All entries are calculated values: the band gap and mean nearest-neighbour distance of 11 sheets that contain germanium, computed with PBE using VASP 6.6.1.

```
crystal         band gap (eV)  mean nearest-neighbour distance (Å)
GaGeBiTe4                 0.0                                2.913
Ga2GePbI2                 0.0                                2.904
GeSn2Sb6Te6Se6            0.4                                2.889
ZrGeBi2Br2                0.0                                2.844
TlGeTe                    0.0                                2.744
Sc2GeTe2Se2               0.4                                2.732
HfTiSiGeTe8               0.6                                2.715
Y2Ge2S5                   1.1                                2.693
GeSnTeSe3                 0.0                                2.682
GeSn2TeSe3S2              0.0                                2.616
V3GeSe8                   0.0                                2.507
```

A comparison of the band gap and mean nearest-neighbour distance columns reveals no consistent trend. Among these crystals, GaGeBiTe4 has the largest mean nearest-neighbour distance (2.913 Å) and V3GeSe8 the smallest mean nearest-neighbour distance (2.507 Å).